## Values of band gaps in crystals of space group I-4

Calculations with LDA in Quantum ESPRESSO supplied the band gaps of the 15 crystals of space group I-4 shown in the table. The calculations start from structures that had already been relaxed with PBE. The mean atomic mass is not a calculated result but follows directly from the chemical formula.

| crystal | band gap (eV) | mean atomic mass (u) |
|---|---|---|
| SiC5N8 | 0.838 | 14.3 |
| SiO2 | 5.497 | 20.0 |
| Si5GeN8 | 3.429 | 23.2 |
| Mg4NbAlO8 | 3.413 | 24.7 |
| GaPO4 | 4.505 | 27.4 |
| VCrS4 | 0.000 | 38.5 |
| SrHfTiPbO6 | 2.527 | 61.7 |
| HfSnS4 | 1.365 | 70.9 |
| Hf5GeN8 | 1.692 | 76.9 |
| ZnAg2SiSe4 | 0.534 | 78.1 |
| Cu2SiPbSe4 | 0.566 | 84.8 |
| Cu2GePbSe4 | 0.000 | 90.4 |
| Cu2SnPbSe4 | 0.000 | 96.1 |
| Pd16SbPI2 | 0.000 | 105.5 |
| AlIn4Sb5 | 0.000 | 109.5 |

Of the entries, 4 contain oxygen. Their band gap averages 3.986 eV, against 0.766 eV for the others. Crystals with a larger band gap generally have a lower mean atomic mass. One departure from the trend concerns GaPO4 and SiC5N8. The band gap is 4.505 eV for GaPO4 and 0.838 eV for SiC5N8, while the mean atomic mass is 27.4 u and 14.3 u respectively, so the mean atomic mass of GaPO4 is higher. Another counterexample is Cu2SiPbSe4, whose band gap is larger than that of VCrS4 (0.566 eV against 0.000 eV), while its mean atomic mass, at 84.8 u, is higher than the 38.5 u of VCrS4. LDA typically underestimates band gaps relative to measurement.